Lead-doped crystals that contain selenium: maximum gap near the Fermi level and distance to the site's neighbours

For 6 lead-doped crystals that contain selenium, the maximum gap near the Fermi level and distance to the site's neighbours were calculated with PBEsol, using GPAW. The values are given in the table below.

```
crystal  crystal structure                             defect  max. gap near the Fermi level (eV)  mean distance to neighbours (Å)
NaCuSe              P4/nmm         Pb-doped, cell of 24 atoms                               0.307                            2.850
GaInSeS                  –  Pb-doped, sheet, cell of 36 atoms                               1.074                            2.748
Ga4Se3S                  –  Pb-doped, sheet, cell of 32 atoms                               1.372                            2.766
VCu3Se4              P-43m         Pb-doped, cell of 32 atoms                               0.586                            2.799
CaSe             rock salt         Pb-doped, cell of 32 atoms                               2.058                            3.004
LiGaSeS             Pmn2_1         Pb-doped, cell of 32 atoms                               0.805                            2.791
```

The values of the distance to the site's neighbours and of the maximum gap near the Fermi level show no evident relation to each other in this table. The mean distance to the site's neighbours is 2.768 Å among the 3 crystals that contain sulfur and 2.884 Å among those that do not.